What follows are the calculated band gaps of 6 crystals of space group Amm2. The method was MN15-L, and the program was VASP. Before these calculations, the structures had already been relaxed with r2SCAN. The mean atomic mass is not a computed result. It follows directly from each formula.

```
crystal   mean atomic mass (u)  band gap (eV)
Si7C                     26.08            0.0
In4SbAs3                100.73            0.0
Si7Sn                    39.41            0.5
Ga4SbAs3                 78.18            0.6
Si7Ge                    33.65            0.8
Al4SbAs3                 56.81            1.1
```

The mean atomic mass and the band gap do not follow each other in any obvious way.